The table lists formation energy, density and lattice parameter a for 17 crystals with the half-Heusler structure, calculated with SevenNet-l3i5 in SevenNet.

\begin{tabular}{lrrr}
\hline
crystal & formation energy (eV/atom) & density (g/cm³) & a (Å) \\
\hline
TaFeSb & -0.2827 & 11.268 & 5.9566 \\
VFeSb & -0.2491 & 7.831 & 5.7874 \\
CaHF & -2.2389 & 2.438 & 5.4706 \\
CoMoSi & -0.3053 & 7.014 & 5.5750 \\
TiAlCo & 0.2196 & 4.396 & 5.8687 \\
PbHF & -0.8629 & 7.428 & 5.8787 \\
AlGaCo & -0.2883 & 5.675 & 5.6689 \\
VNiAs & -0.2383 & 6.821 & 5.6433 \\
ZnAlAu & -0.2991 & 8.486 & 6.0953 \\
NbFeSb & -0.3436 & 8.449 & 5.9690 \\
VPtSi & -0.4631 & 9.224 & 5.8224 \\
TaCoSi & -0.4712 & 9.824 & 5.6586 \\
TiCoSi & -0.7264 & 5.258 & 5.5441 \\
MnCoSe & -0.1049 & 7.184 & 5.6282 \\
HgPtSi & -0.0231 & 11.946 & 6.1764 \\
YbPdBi & -0.7996 & 10.435 & 6.7745 \\
NbCoSi & -0.4966 & 6.574 & 5.6648 \\
\hline
\end{tabular}

There is a tendency for the lattice parameter a to be larger in crystals whose density is higher. MnCoSe and TiAlCo go against this. The density is 7.184 g/cm³ for MnCoSe and 4.396 g/cm³ for TiAlCo, while the lattice parameter a is 5.6282 Å for MnCoSe and 5.8687 Å for TiAlCo, so MnCoSe has the smaller lattice parameter a despite its higher density. Of the crystals in the table, 7 contain cobalt. Their mean lattice parameter a is 5.6583 Å, and that of the others is 5.9574 Å.